**Calculated minimum direct gaps for crystals of space group C2/m that contain oxygen**

The table below lists the minimum direct gaps of 9 crystals of space group C2/m that contain oxygen, calculated with GLLB-SC in GPAW. The underlying structures are those obtained from an earlier relaxation with PBE. Mean atomic masses are also listed. They follow from the formula of each crystal rather than from the calculations.

| crystal | minimum direct gap (eV) | mean atomic mass (u) |
|---|---|---|
| SiSn3O8 | 3.04 | 42.68 |
| Si3SnO8 | 5.60 | 27.58 |
| TiSi3O8 | 3.88 | 21.68 |
| MgZnO2 | 4.16 | 30.42 |
| Zr3SiO8 | 5.17 | 35.81 |
| CaV2O6 | 4.49 | 26.44 |
| GeSn3O8 | 2.48 | 46.40 |
| AlGaCu2O4 | 2.73 | 35.97 |
| Li2AlGaO4 | 7.50 | 21.82 |

The largest minimum direct gap in the table belongs to Li2AlGaO4 (7.50 eV), whereas the smallest minimum direct gap is found for GeSn3O8 (2.48 eV). In general, the mean atomic mass is lower where the minimum direct gap is larger. A counterexample is provided by Si3SnO8 and TiSi3O8. The former has the larger minimum direct gap, 5.60 eV as opposed to 3.88 eV, but the higher mean atomic mass, 27.58 u as opposed to 21.68 u.